For 8 crystals with the rock-salt structure, the lattice parameter a, Fermi velocity and formation energy below were calculated with MS2 in VASP 6.6.1.

| crystal | a (Å) | mean Fermi velocity (×10⁵ m/s) | formation energy (eV/atom) |
|---|---|---|---|
| VN | 4.104 | 4.29 | -1.037 |
| TaGe | 5.185 | 6.11 | 0.097 |
| BiSb | 6.277 | 7.53 | 0.024 |
| TaO | 4.456 | 8.20 | -0.948 |
| TaC | 4.448 | 9.84 | -0.577 |
| ZrN | 4.576 | 10.44 | -1.876 |
| HfN | 4.496 | 11.07 | -1.849 |
| BP | 4.276 | 11.11 | 0.755 |

No clear link between Fermi velocity and formation energy appears in these data. Compare HfN (Fermi velocity 11.07 ×10⁵ m/s, formation energy -1.849 eV/atom) with BP (Fermi velocity 11.11 ×10⁵ m/s, formation energy 0.755 eV/atom): close in Fermi velocity, clearly apart in formation energy.